Calculations with r2SCAN+D3(BJ) in VASP 6.6.1 have given us the minimum direct gaps of 15 crystals that contain hydrogen, which are set out in the table below. The structures used here were relaxed beforehand with PBE+D3(BJ). The column for mean atomic mass is derived from the formulas alone and required no calculation.

<table>
<tr><th>crystal</th><th>structure</th><th>mean atomic mass (u)</th><th>minimum direct gap (eV)</th></tr>
<tr><td>AlHO2</td><td>Pnnm</td><td>15.0</td><td>6.993</td></tr>
<tr><td>AlHO2</td><td>Pmn2_1</td><td>15.0</td><td>6.835</td></tr>
<tr><td>AlHO2</td><td>Pnma</td><td>15.0</td><td>6.678</td></tr>
<tr><td>AlHO2</td><td>Pmmn</td><td>15.0</td><td>5.806</td></tr>
<tr><td>NaH4C3N3O4</td><td>P-1</td><td>11.3</td><td>5.069</td></tr>
<tr><td>LiBH8O7</td><td>P-1</td><td>8.1</td><td>4.651</td></tr>
<tr><td>NaBH8O7</td><td>P-1</td><td>9.1</td><td>4.601</td></tr>
<tr><td>KBH8O7</td><td>P-1</td><td>10.0</td><td>4.552</td></tr>
<tr><td>RbBH8O7</td><td>P-1</td><td>12.7</td><td>4.481</td></tr>
<tr><td>MgZnH4O4</td><td>C2/m</td><td>15.8</td><td>3.938</td></tr>
<tr><td>MgZnH4O4</td><td>P2/m</td><td>15.8</td><td>3.826</td></tr>
<tr><td>CdH2O2</td><td>P-3m1</td><td>29.3</td><td>2.591</td></tr>
<tr><td>CuH4C5SN3</td><td>P2_1</td><td>14.4</td><td>1.474</td></tr>
<tr><td>Li5PH2</td><td>P4/mmm</td><td>8.5</td><td>0.932</td></tr>
<tr><td>Rb5PH2</td><td>P4/mmm</td><td>57.5</td><td>0.529</td></tr>
</table>

The minimum direct gap ranges from 0.529 eV for Rb5PH2 up to 6.993 eV for AlHO2 (Pnnm). We see no clear relation between the minimum direct gap and the mean atomic mass in this table. The values LiBH8O7 4.651 eV, NaBH8O7 4.601 eV, KBH8O7 4.552 eV, RbBH8O7 4.481 eV show the minimum direct gap falling with every step down the group of the one element that changes.